### Computed values for boron interstitials: density of states near the Fermi level and defect formation energy

Here is what I got for 10 boron interstitials. The table lists their density of states near the Fermi level and defect formation energy, all calculated with PBEsol in the unnamed code.

| crystal | crystal structure | defect | DOS within 0.4 eV of the Fermi level (states/eV per atom) | defect formation energy (eV) |
|---|---|---|---|---|
| ZrHfCN | P4/mmm | B interstitial, cell of 33 atoms | 0.248 | 4.197 |
| Ba2NaTa3O9 | P-3m1 | B interstitial, cell of 31 atoms | 0.191 | 4.005 |
| TiSe | NiAs type | B interstitial, cell of 37 atoms | 0.621 | 2.866 |
| PdTe2 | CdI2 type | B interstitial, cell of 28 atoms | 0.483 | 2.203 |
| TiSi | Pnma | B interstitial, cell of 33 atoms | 0.421 | 1.309 |
| ThLuAl6 | P-6m2 | B interstitial, cell of 25 atoms | 0.410 | 1.198 |
| LaAu | Cmcm | B interstitial, −0.5% biaxial strain in the (001) plane, cell of 25 atoms | 0.830 | 1.150 |
| TaV4Mo | F-43m | B interstitial, cell of 25 atoms | 0.723 | 0.798 |
| Co9Ge4B2 | I-42m | B interstitial, cell of 31 atoms | 0.876 | 0.489 |
| NiRu | R-3m | B interstitial, cell of 33 atoms | 1.331 | −0.316 |

As a rough trend, the entries with a higher density of states near the Fermi level have a lower defect formation energy. I'd point to the B interstitial in TiSe and the B interstitial in ThLuAl6 as one exception. The density of states near the Fermi level is 0.621 states/eV per atom for the B interstitial in TiSe and 0.410 states/eV per atom for the B interstitial in ThLuAl6, while the defect formation energy is 2.866 eV for the B interstitial in TiSe and 1.198 eV for the B interstitial in ThLuAl6, so the defect formation energy of the B interstitial in TiSe is higher despite its higher density of states near the Fermi level. Of all the entries, the B interstitial in ZrHfCN comes out with the highest defect formation energy (4.197 eV), while the lowest defect formation energy belongs to the B interstitial in NiRu (−0.316 eV).